Here I have collected density, formation energy and mean nearest-neighbour distance for 15 crystals that contain manganese. All values were calculated with PET-OMat-S, using UPET 0.3.1.

| crystal | density (g/cm³) | formation energy (eV/atom) | mean nearest-neighbour distance (Å) |
|---|---|---|---|
| CsMnI3 (P6_3/mmc) | 4.41 | -1.05 | 3.172 |
| MnFeP2 (Pmn2_1) | 6.26 | -0.63 | 2.253 |
| MnCo2RuSi2 (P-3m1) | 7.79 | -0.48 | 2.420 |
| MnCdCu4Sn2S8 (Amm2) | 4.50 | -0.42 | 2.357 |
| Mn3GaN (Pm-3m) | 7.65 | -0.34 | 2.045 |
| Mn3Pd3AsP2 (P-62m) | 7.71 | -0.34 | 2.456 |
| MnCrP8 (C2) | 4.04 | -0.33 | 2.222 |
| Mn2GaNiN (P4/mmm) | 7.64 | -0.30 | 2.046 |
| MnB2 (P6/mmm) | 5.62 | -0.28 | 1.905 |
| Mn3FeNi7Pt5 (P2) | 12.92 | -0.23 | 2.566 |
| MnZnNi2 (Pmmm) | 8.18 | -0.17 | 2.518 |
| Mn3Fe3Sn2N2 (P-4m2) | 8.18 | -0.14 | 2.124 |
| Zr2VMn4W (R-3m) | 9.26 | -0.09 | 2.632 |
| MnFe7CoNi5 (P4mm) | 8.49 | -0.03 | 2.495 |
| MnFeCo2Ni2 (P4mm) | 8.65 | 0.02 | 2.483 |

Broadly, a higher density comes with a higher formation energy in this table, although the pattern is not strict. The tendency does not hold for MnCo2RuSi2 and MnB2. Although MnCo2RuSi2 has the higher density, 7.79 g/cm³ compared with 5.62 g/cm³, its formation energy of -0.48 eV/atom is lower than the -0.28 eV/atom of MnB2. Comparing MnFeP2 with MnCrP8 gives one more exception. The formation energy of MnFeP2 is lower than that of MnCrP8 (-0.63 eV/atom and -0.33 eV/atom), even though MnFeP2 has the higher density (6.26 g/cm³ and 4.04 g/cm³). MnFeCo2Ni2 has the highest formation energy here, at 0.02 eV/atom, and CsMnI3 the lowest, at -1.05 eV/atom. Averaged over the 5 crystals that contain nickel, the formation energy is -0.14 eV/atom. For the rest it is -0.41 eV/atom.